Each row gives the calculated interlayer binding energy and layer spacing for one of 16 sheets that contain tellurium. The calculations used PBE+D3(BJ), run in VASP 6.6.1.

```
crystal,form,binding energy of the two layers (J/m²),layer spacing (Å)
MnBi2Te4,"turned 180°, Te over Bi",0.429,13.679
Ce2TeI2,"parallel, I over Ce",0.261,10.964
BiSbTe2Se,"parallel, Te over Te",0.242,10.931
In2Te3,"turned 180°, Te over Te",0.219,10.905
Bi2Te3,"turned 180°, Te over a deeper Te",0.413,10.357
ScSbTe3,"turned 180°, Te over a deeper Te",0.380,10.201
InBiTe2Se,"turned 180°, Te over Se",0.390,9.906
ScBiTeSe2,"turned 180°, Te over a deeper Se",0.374,9.817
InSbTe3,"parallel, Te over a deeper Te",0.433,9.798
InSbTe2Se,"turned 180°, Te over Se",0.393,9.796
InSbTeSe2,"parallel, Te over In",0.382,9.676
Ga2TeSe,"turned 180°, Te over a hollow",0.307,8.051
ZrTe2,"parallel, Te over Te",0.313,7.380
ZrTeSe,"parallel, Te over Se",0.293,7.211
HfTeSe,"turned 180°, Te over Se",0.292,7.026
MoTeSe,"parallel, Te over Mo",0.548,6.638
```

The layer spacing ranges from 6.638 Å for MoTeSe to 13.679 Å for MnBi2Te4. The interlayer binding energy and the layer spacing show no evident connection here. MnBi2Te4 and InSbTe3 are close in interlayer binding energy, at 0.429 J/m² and 0.433 J/m², yet well apart in layer spacing, at 13.679 Å and 9.798 Å. Dividing the table by whether the crystals contain bismuth gives 5 crystals with a mean layer spacing of 10.938 Å and a remainder with a mean of 8.877 Å.